The following table holds the distance to the site's neighbours, change in volume per atom and substitution energy of 9 gallium-doped crystals. All values come from calculations with PBEsol in VASP 6.6.1.

| crystal | crystal structure | defect | mean distance to neighbours (Å) | change in volume (%) | substitution energy (eV) |
|---|---|---|---|---|---|
| Al5Mo | P6_322 | Ga-doped, cell of 36 atoms | 2.786 | 0.03 | 0.3 |
| Mg3Al2O6 | R3m | Ga-doped, cell of 44 atoms | 1.908 | 0.88 | 3.1 |
| YScInN3 | P3m1 | Ga-doped, cell of 24 atoms | 2.259 | -1.93 | -0.1 |
| Si3Ge3N8 | P3 | Ga-doped, cell of 28 atoms | 1.890 | 0.79 | 1.2 |
| Al2InN3 | P3m1 | Ga-doped, cell of 36 atoms | 1.983 | 0.45 | 1.7 |
| ReTeS | F-43m | Ga-doped, cell of 24 atoms | 2.441 | 3.83 | 1.2 |
| ZnCd3Te4 | P-43m | Ga-doped, cell of 32 atoms | 2.756 | 1.36 | 0.8 |
| AlP | wurtzite | Ga-doped, cell of 36 atoms | 2.363 | -0.09 | 0.4 |
| TiNbAl6 | C2/m | Ga-doped, cell of 24 atoms | 2.808 | -0.26 | 0.0 |

Crystals with a higher substitution energy mostly have a larger change in volume per atom as well. A comparison of Ga-doped Al2InN3 and Ga-doped ZnCd3Te4 runs against this tendency. Ga-doped Al2InN3 has the higher substitution energy of the two (1.7 eV against 0.8 eV), while its change in volume per atom (0.45 %) is smaller than that of Ga-doped ZnCd3Te4 (1.36 %). Ga-doped Mg3Al2O6 gives the highest substitution energy, 3.1 eV. At the other end, Ga-doped YScInN3 gives -0.1 eV. The defect energies refer to neutral defects, with atoms exchanged with the pure elements.